**Defect formation energy, outward shift of the neighbours and maximum shift of a host atom of chlorine vacancies in crystals that contain chlorine**

The table lists the defect formation energy, outward shift of the neighbours and maximum shift of a host atom of 11 chlorine vacancies in crystals that contain chlorine. All values were calculated with PBEsol in the unnamed code.

```json
[
  {"crystal": "Cd2PCl", "crystal structure": "R3m", "defect": "Cl vacancy, cell of 27 atoms", "defect formation energy (eV)": 2.386, "mean outward shift of neighbours (Å)": -0.58, "max. shift of a host atom (Å)": 0.842},
  {"crystal": "Rb2WCl6", "crystal structure": "Fm-3m", "defect": "Cl vacancy, cell of 35 atoms", "defect formation energy (eV)": 3.189, "mean outward shift of neighbours (Å)": 0.34, "max. shift of a host atom (Å)": 0.344},
  {"crystal": "Cs2HgGeCl6", "crystal structure": "Amm2", "defect": "Cl vacancy (next to 1 Ge and 1 Hg), cell of 29 atoms", "defect formation energy (eV)": 1.599, "mean outward shift of neighbours (Å)": -0.05, "max. shift of a host atom (Å)": 0.314},
  {"crystal": "Rb2SbCl6", "crystal structure": "Fm-3m", "defect": "Cl vacancy, cell of 35 atoms", "defect formation energy (eV)": 0.974, "mean outward shift of neighbours (Å)": -0.24, "max. shift of a host atom (Å)": 0.310},
  {"crystal": "Cs2InAgBr3Cl3", "crystal structure": "Fmm2", "defect": "Cl vacancy (4-fold site), cell of 29 atoms", "defect formation energy (eV)": 2.036, "mean outward shift of neighbours (Å)": 0.19, "max. shift of a host atom (Å)": 0.215},
  {"crystal": "ScCu2N2Cl", "crystal structure": "P-6m2", "defect": "Cl vacancy, cell of 23 atoms", "defect formation energy (eV)": 1.164, "mean outward shift of neighbours (Å)": 0.19, "max. shift of a host atom (Å)": 0.192},
  {"crystal": "K2PtCl4", "crystal structure": "P4/mmm", "defect": "Cl vacancy, cell of 27 atoms", "defect formation energy (eV)": 3.020, "mean outward shift of neighbours (Å)": 0.03, "max. shift of a host atom (Å)": 0.155},
  {"crystal": "LaCl3", "crystal structure": "P6_3/m", "defect": "Cl vacancy, cell of 23 atoms", "defect formation energy (eV)": 0.549, "mean outward shift of neighbours (Å)": 0.07, "max. shift of a host atom (Å)": 0.147},
  {"crystal": "Na6MnCl8", "crystal structure": "Fm-3m", "defect": "Cl vacancy (5-fold site), cell of 29 atoms", "defect formation energy (eV)": 4.081, "mean outward shift of neighbours (Å)": 0.01, "max. shift of a host atom (Å)": 0.135},
  {"crystal": "La5Pb3Cl", "crystal structure": "P6_3/mcm", "defect": "Cl vacancy, cell of 35 atoms", "defect formation energy (eV)": 4.060, "mean outward shift of neighbours (Å)": -0.06, "max. shift of a host atom (Å)": 0.073},
  {"crystal": "LuInAsCl", "crystal structure": "–", "defect": "Cl vacancy, sheet, cell of 35 atoms", "defect formation energy (eV)": 4.313, "mean outward shift of neighbours (Å)": 0.02, "max. shift of a host atom (Å)": 0.023}
]
```

These data show no clear trend of outward shift of the neighbours with defect formation energy. The outward shift of the neighbours is largest for the Cl vacancy in Rb2WCl6, with 0.34 Å. It is smallest for the Cl vacancy in Cd2PCl, with -0.58 Å.